### Table of longitudinal speed of sound and electron–phonon coupling constant for crystals of space group P-3m1

This entry collects longitudinal speed of sound and electron–phonon coupling constant for 9 crystals of space group P-3m1. None of the values is measured: I calculated all of them in the unnamed code with PBEsol.

<table>
<tr><th>crystal</th><th>longitudinal speed of sound (km/s)</th><th>electron–phonon coupling λ</th></tr>
<tr><td>TiMo3N4</td><td>8.9</td><td>0.707</td></tr>
<tr><td>WMo3N4</td><td>7.9</td><td>0.641</td></tr>
<tr><td>Nb4Al2CN</td><td>6.9</td><td>0.589</td></tr>
<tr><td>HfNb2C3</td><td>7.7</td><td>0.579</td></tr>
<tr><td>Hf2TaC2N</td><td>6.4</td><td>0.514</td></tr>
<tr><td>Zr4Al2CN</td><td>6.9</td><td>0.408</td></tr>
<tr><td>TiAlWC</td><td>6.3</td><td>0.320</td></tr>
<tr><td>TaMo2</td><td>5.6</td><td>0.247</td></tr>
<tr><td>CdAg2Au</td><td>3.5</td><td>0.207</td></tr>
</table>

Of the crystals listed, TiMo3N4 has the largest electron–phonon coupling constant, 0.707, and CdAg2Au the smallest, 0.207. Where one crystal has a larger electron–phonon coupling constant than another, its longitudinal speed of sound is usually higher too. Compare Nb4Al2CN and HfNb2C3. Although the electron–phonon coupling constant of Nb4Al2CN (0.589) is larger than that of HfNb2C3 (0.579), the longitudinal speed of sound of Nb4Al2CN (6.9 km/s) is lower than that of HfNb2C3 (7.7 km/s). A mean electron–phonon coupling constant of 0.572 for the 5 crystals that contain nitrogen stands against a mean of 0.338 for all others.